Crystals that contain magnesium: maximum atomic spin moment and volume per atom

This record gives calculated maximum atomic spin moment and volume per atom for 20 crystals that contain magnesium. The calculations were run in VASP with PBE. The results said nothing about whether all of these crystals could be made. Several were purely hypothetical.

```
crystal	structure	max. spin moment of an atom (μB)	volume per atom (Å³)
CaMg4Mn	P-6m2	4.07	24.6
Mg2CrAg5C2	P4/mbm	3.58	15.5
Mg3MnNi2	Fd-3m	3.06	15.6
Mg6VMn6	C222	2.91	16.9
LaMg2Mn9	P6_3/mmc	2.71	15.1
MgCdCo2O4	Pm	2.54	13.2
MgFe4As10	R3m	2.39	20.4
MgAl4Cd12Fe12	I-43m	2.37	16.6
PrMg3	Fm-3m	2.11	25.4
Mg2CrB6	P6/mmm	1.42	8.9
Mg7Co4Ir	Cm	1.40	18.8
Li2MgCo	P-42m	1.40	15.4
MgCoCu2	P-42m	1.32	13.2
CeMg	CsCl type	0.74	28.5
MgCu2O3	Pmmn	0.08	10.5
SrMgNi	Pnma	0.00	23.8
Mg4Co7As6	Im-3m	0.00	13.8
Mg2VPt5B2	P4/mbm	0.00	14.0
Mg2Ga9Co3	Cmcm	0.00	15.4
Mg8Ni4B	Fd-3m	0.00	16.2
```

Sorting the entries by maximum atomic spin moment did not bring any order into the volume per atom. Averaged over the 4 crystals that contain manganese, the maximum atomic spin moment was 3.19 μB. For the rest it was 1.21 μB. The maximum atomic spin moment of Mg2CrB6 (1.42 μB) was close to that of Mg7Co4Ir (1.40 μB), while the volume per atom differed markedly, at 8.9 Å³ and 18.8 Å³.